## Data for films that contain tellurium: electron affinity, band gap and ionisation energy

Values of electron affinity, band gap and ionisation energy are given for 6 films that contain tellurium. They were obtained from PW91 calculations run in PySCF. Before the calculations reported here, each structure was relaxed using r2SCAN.

| crystal | crystal structure | film | electron affinity (eV) | band gap (eV) | ionisation energy (eV) |
|---|---|---|---|---|---|
| BaSrTe2(001) | – | 13 Å, Ba at the surface | 2.1 | 1.545 | 3.7 |
| SrTe(001) | – | 13 Å, Sr at the surface | 2.1 | 2.063 | 4.1 |
| SrCaTe2(001) | – | 13 Å, Ca at the surface | 2.4 | 2.056 | 4.4 |
| SrSnTe2(001) | – | 13 Å, Sn at the surface | 3.8 | 0.637 | 4.5 |
| Pb4TeSeS2(100) | C2/m | 21.1 Å | 4.4 | 0.672 | 5.0 |
| Cd2HgTeS2(11-20) | P3m1 | 8.6 Å | 4.4 | 1.208 | 5.6 |

Crystals with a larger electron affinity tend to have a smaller band gap. The trend does not hold for Cd2HgTeS2(11-20) relative to SrSnTe2(001): electron affinity 4.4 eV against 3.8 eV, band gap 1.208 eV against 0.637 eV. The crystal with the larger electron affinity thus has the larger band gap.